Each of the 8 point defects in crystals that contain fluorine in the table has its maximum shift of a host atom and defect formation energy listed, as calculated with PET-OMat-S+D3(BJ) in UPET 0.3.1.

```
crystal,crystal structure,defect,max. shift of a host atom (Å),defect formation energy (eV)
CaF2,fluorite,"F interstitial, cell of 25 atoms",0.1,6.7
CsCdF3,cubic perovskite,"Cs vacancy, cell of 39 atoms",0.1,5.7
BaZnAsF,P4/nmm,"Zn vacancy, cell of 31 atoms",0.1,1.9
BiSbN2F2,C2/c,"Bi-on-Sb antisite, cell of 24 atoms",0.2,1.8
PbF4,I4/mmm,"F vacancy (1-fold site), cell of 24 atoms",0.5,-0.7
Cs2NaYF6,Fm-3m,"Na interstitial, cell of 31 atoms",0.6,1.1
ScHF2,P4/mmm,"Cu interstitial, cell of 33 atoms",0.6,1.6
KLuF4,R-3m,"Lu vacancy, cell of 23 atoms",1.7,17.4
```

The maximum shifts of a host atom do not follow the defect formation energies in any recognisable pattern.